The maximum gap near the Fermi level and change in volume per atom in this table came from PBE+D3(BJ) calculations run in the unnamed plane-wave code, one for each of the 11 point defects in crystals that contain selenium.

| crystal | crystal structure | defect | max. gap near the Fermi level (eV) | change in volume (%) |
|---|---|---|---|---|
| ZrHf3Se3S5 | Cm | Sc-doped, cell of 24 atoms | 0.23 | -1.149 |
| W4Te3Se5 | Cm | Sb-doped, cell of 24 atoms | 0.55 | 0.278 |
| W2SeS3 | P-3m1 | 16.7% As | 0.28 | 0.377 |
| Ga3In3Te4Se2 | Cm | Br-doped, cell of 36 atoms | 0.43 | -0.879 |
| Mo4Se5S3 | Cm | W-doped, cell of 24 atoms | 0.75 | 0.105 |
| Ga2TeSe | P3m1 | Sb-doped, cell of 48 atoms | 0.20 | 0.061 |
| Al4Se3S | P3m1 | 25% As | 0.74 | 0.558 |
| Bi2SeO5 | Aem2 | Sn-doped, cell of 32 atoms | 1.52 | -0.695 |
| ScSbTeSe2 | R3m | Br-doped, cell of 35 atoms | 0.49 | -0.490 |
| WTeSe | Cm | V-doped, cell of 24 atoms | 0.52 | -0.320 |
| Sn2Se3S | P3m1 | 5.56% Bi | 0.39 | 0.506 |

Sn-doped Bi2SeO5 stood out with the largest maximum gap near the Fermi level of the set, 1.52 eV, and Sb-doped Ga2TeSe with the smallest maximum gap near the Fermi level, 0.20 eV. The changes in volume per atom and maximum gaps near the Fermi level in the table did not line up in any clear way.